**Computed density of states near the Fermi level and volume per atom of crystals that contain germanium**

Each row is one of 10 crystals that contain germanium. The columns hold density of states near the Fermi level and volume per atom. The values come from LDA calculations run in CP2K 2026.2.

```
crystal           DOS within 0.2 eV of the Fermi level (states/eV per atom)  volume per atom (Å³)
CoNi3SiGe (P3m1)                                                       0.55                 10.58
TiVGe4 (F222)                                                          0.41                 14.48
CaGe2 (P6/mmm)                                                         0.38                 22.05
CaGeBP (P4/nmm)                                                        0.28                 17.26
MgGeAs2 (P3m1)                                                         0.27                 24.54
ZnGeSe2 (R-3m)                                                         0.19                 19.43
GeSn4C3 (P-4m2)                                                        0.11                 17.73
MgGeSe3 (R-3)                                                          0.11                 21.93
Ge4Sn (I-4m2)                                                          0.03                 23.96
Ge2Sn (C2/m)                                                           0.03                 25.32
```

For the 3 crystals that contain tin, the density of states near the Fermi level averages 0.06 states/eV per atom. For all others it averages 0.31 states/eV per atom. Where the density of states near the Fermi level is higher, the volume per atom is usually smaller. CaGe2 and GeSn4C3 run against this tendency. The density of states near the Fermi level of CaGe2 is higher, at 0.38 states/eV per atom against 0.11 states/eV per atom. Yet its volume per atom is larger, at 22.05 Å³ against 17.73 Å³.